### Crystals of three elements: minimum direct gap and effective electron mass

The minimum direct gap and effective electron mass given here for 18 crystals of three elements came from PBEsol+D3 calculations run in GPAW. The structures used here had first been relaxed with PBEsol. The mean atomic mass was worked out from the formula and was not part of the computed results.

| crystal | structure | mean atomic mass (u) | minimum direct gap (eV) | electron mass (mₑ) |
|---|---|---|---|---|
| Mg2ZnO3 | P-3m1 | 27.00 | 3.15 | 0.31 |
| LiGaSe2 | I-42d | 58.65 | 2.15 | 0.23 |
| TeH2O3 | P1 | 29.60 | 3.49 | 0.84 |
| Ga3AlN4 | Pm | 36.52 | 2.48 | 0.21 |
| In2SeS | Pmn2_1 | 85.17 | 1.26 | 0.22 |
| MgZn2O3 | P3m1 | 33.84 | 1.19 | 0.20 |
| Al4As3P | Amm2 | 45.46 | 1.32 | 0.29 |
| Sn4Se3S5 | Cm | 72.67 | 0.45 | 0.36 |
| LiInSe2 | Pna2_1 | 69.93 | 1.65 | 0.21 |
| Al7InN8 | Cm | 25.98 | 2.60 | 0.30 |
| Al2GaN3 | P3m1 | 27.62 | 3.05 | 0.37 |
| SnSiO4 | P2_12_12 | 35.13 | 2.50 | 0.27 |
| Cs2PbO3 | Cmc2_1 | 86.84 | 1.62 | 0.45 |
| Al2SbAs | R3m | 62.66 | 0.43 | 0.10 |
| MgZn2Se3 | P3m1 | 65.33 | 1.45 | 0.11 |
| MgZn2Te3 | P3m1 | 89.64 | 1.31 | 0.10 |
| ZnSiO3 | R32 | 28.29 | 3.60 | 0.32 |
| Al7GaN8 | Cm | 23.17 | 3.80 | 0.29 |

Al7GaN8 came out with the largest minimum direct gap (3.80 eV), while Al2SbAs had the smallest (0.43 eV). In most pairs of crystals, the one with the higher mean atomic mass had the smaller minimum direct gap. Not every pair followed it. LiInSe2 had a higher mean atomic mass than MgZn2O3 (69.93 u against 33.84 u), but a minimum direct gap of 1.65 eV, which was larger than the 1.19 eV of MgZn2O3.